# Computed density and mean nearest-neighbour distance: crystals of space group Amm2 that contain silicon

Using the chgnet package with CHGNet 0.3.0, we computed density and mean nearest-neighbour distance for 12 crystals of space group Amm2 that contain silicon. The values follow. The mean atomic mass is taken from the formula rather than computed.

| crystal | density (g/cm³) | mean atomic mass (u) | mean nearest-neighbour distance (Å) |
|---|---|---|---|
| Si15Ge | 2.5 | 30.87 | 2.368 |
| Si7Ge | 2.7 | 33.65 | 2.372 |
| Si7Sn | 2.9 | 39.41 | 2.400 |
| Si3Ge5 | 3.9 | 55.93 | 2.426 |
| Si3Ge4Sn | 4.3 | 61.69 | 2.463 |
| ZrTiSi4 | 4.5 | 41.91 | 2.528 |
| SiGe7 | 4.5 | 67.06 | 2.453 |
| Ti5NiSi2B | 4.8 | 40.56 | 2.394 |
| CaLaAuSi3 | 5.8 | 76.70 | 2.657 |
| WMoSi3Ge | 8.6 | 72.78 | 2.610 |
| NiWSi | 12.0 | 90.21 | 2.429 |
| HfTaSi | 12.3 | 129.17 | 2.755 |

- The largest mean nearest-neighbour distance belongs to HfTaSi (2.755 Å), the smallest to Si15Ge (2.368 Å).
- Broadly, a crystal with a higher mean atomic mass also has a larger mean nearest-neighbour distance.
- An exception: NiWSi has the higher mean atomic mass (90.21 u against 41.91 u for ZrTiSi4) but a smaller mean nearest-neighbour distance (2.429 Å against 2.528 Å).